Recorded below are the maximum shift of a host atom and maximum gap near the Fermi level of 19 point defects in crystals that contain arsenic. Every value was calculated with r2SCAN using GPAW.

```
crystal      crystal structure                                                defect  max. shift of a host atom (Å)  max. gap near the Fermi level (eV)
Al3AsP2                   Imm2                      P interstitial, cell of 31 atoms                          1.010                               1.032
AlGa2In2As5                 Cm  As vacancy (next to 3 Ga and 1 In), cell of 29 atoms                          0.976                               0.428
GeAsSe                       –     Ge vacancy (site 1 of 2), sheet, cell of 23 atoms                          0.919                               0.872
Al2GaBAs4                   Pm            As vacancy (site 4 of 4), cell of 31 atoms                          0.648                               0.403
GaAs               zinc blende                      H interstitial, cell of 33 atoms                          0.557                               0.721
CdAs2                   I4_122                      H interstitial, cell of 25 atoms                          0.555                               0.674
B3AsP2                    Pmm2      As-on-B antisite (site 3 of 4), cell of 24 atoms                          0.390                               0.245
Al2SbAs                    R3m  Al vacancy (next to 3 As and 1 Sb), cell of 27 atoms                          0.374                               1.277
CaBe2As2                 P-3m1                     Ca interstitial, cell of 46 atoms                          0.247                               0.806
Al6As5P                     Pm            Al vacancy (site 2 of 6), cell of 23 atoms                          0.237                               1.358
Al3GaSbAs3                 R3m                   As-on-Ga antisite, cell of 32 atoms                          0.189                               0.538
AlGa4As5                    Cm     As-on-Ga antisite (site 4 of 4), cell of 30 atoms                          0.182                               0.630
Sr3AsBr3                 Pm-3m                   Br-on-As antisite, cell of 28 atoms                          0.158                               2.151
Al2GaAs3                  P3m1            Al vacancy (site 2 of 2), cell of 23 atoms                          0.124                               1.175
AlAs                  wurtzite                   Al-on-As antisite, cell of 36 atoms                          0.120                               0.983
Al6SbAs4P                 C222           Al vacancy (next to 4 As), cell of 23 atoms                          0.117                               1.164
SrAgAs                P6_3/mmc                   As-on-Ag antisite, cell of 24 atoms                          0.114                               0.262
Ga5InAs6                  P3m1                     Li interstitial, cell of 37 atoms                          0.078                               0.556
In2AsP                     R3m                     Li interstitial, cell of 29 atoms                          0.071                               0.511
```

The largest maximum shift of a host atom belongs to the P interstitial in Al3AsP2 (1.010 Å) and the smallest to the Li interstitial in In2AsP (0.071 Å). Ordering the crystals by maximum shift of a host atom does not bring the maximum gap near the Fermi level into any recognisable order.